We have now calculated the volume per atom and bulk modulus for 12 crystals of two elements, using r2SCAN+rVV10 in VASP, and the results are collected in the table.

| crystal | structure | volume per atom (Å³) | bulk modulus (GPa) |
|---|---|---|---|
| HgS | P3_221 | 24.0 | 24.5 |
| GeTe | Pnma | 26.9 | 25.6 |
| GaSb | zinc blende | 28.5 | 54.1 |
| PbS | NiAs type | 26.6 | 58.8 |
| PdBi2 | I4/mmm | 24.7 | 60.5 |
| YBi | rock salt | 31.2 | 60.5 |
| BP | R3m | 16.4 | 70.9 |
| Si7Pb | I-42m | 22.0 | 84.9 |
| ZrSi | rock salt | 19.6 | 118.1 |
| Hf2Pd | I4/mmm | 19.0 | 149.6 |
| ScN | NiAs type | 11.7 | 202.1 |
| WN | wurtzite | 11.6 | 333.1 |

None of the other crystals reaches the volume per atom of YBi, which is 31.2 Å³, and none goes below that of WN, which is 11.6 Å³. On the whole, the bulk modulus goes down as the volume per atom goes up, although some crystals may not fit the trend. Compare YBi with HgS. The volume per atom is larger for YBi (31.2 Å³ against 24.0 Å³), but the bulk modulus of YBi is higher (60.5 GPa against 24.5 GPa).